**Data set of crystals that contain oxygen with band gaps**

With evGW0@r2SCAN in VASP 6.6.1, the band gaps were calculated for 19 crystals that contain oxygen. The table collects the results. Before these calculations, the crystal structures had been relaxed with r2SCAN. Of the listed quantities, only the mean atomic mass is not a calculated result, since the formula fixes it.

| crystal | band gap (eV) | mean atomic mass (u) |
|---|---|---|
| ScTaO4 (C2/c) | 5.96 | 48.32 |
| BaCaHf2O6 (P4/mmm) | 5.82 | 63.04 |
| Al2O3 (R-3c) | 9.60 | 20.39 |
| W3MoO12 (I4mm) | 1.20 | 52.47 |
| Al2O3 (Cmcm) | 7.74 | 20.39 |
| ZrHfPb2O6 (P4/mmm) | 2.40 | 78.01 |
| MgGa2O4 (R3m) | 5.15 | 32.54 |
| TiO2 (Fd-3m) | 6.42 | 26.62 |
| ZrTiGe2O8 (Immm) | 3.51 | 34.36 |
| Ca2ZrTiO6 (P4/mmm) | 4.09 | 31.52 |
| BaSrZr2O6 (I-42m) | 5.43 | 50.34 |
| Ga2O3 (R-3c) | 5.17 | 37.49 |
| CaCdC2O6 (R-3) | 6.59 | 27.25 |
| TiRuO3 (R3c) | 1.13 | 39.39 |
| Ba2ZrGeO6 (Fm-3m) | 6.00 | 53.45 |
| InGaZnO4 (R3m) | 3.35 | 44.85 |
| MgAlGaO4 (Cm) | 6.28 | 26.43 |
| LiGaO2 (I4_1/amd) | 6.07 | 27.17 |
| TiGeO4 (F-43m) | 7.39 | 30.75 |

At the top end of the band gap range stands Al2O3 (R-3c) with 9.60 eV. The bottom end is TiRuO3 with 1.13 eV. Across the table, a lower mean atomic mass is mostly found in crystals whose band gap is larger. One exception is Ba2ZrGeO6: its band gap is larger than that of ZrTiGe2O8 (6.00 eV against 3.51 eV), yet its mean atomic mass is higher, at 53.45 u against 34.36 u. Ba2ZrGeO6 and LiGaO2 have nearly the same band gap (6.00 eV and 6.07 eV) but clearly different mean atomic mass: 53.45 u against 27.17 u. A mean band gap of 7.87 eV is found for the 3 crystals that contain aluminium, and one of 4.73 eV for all others.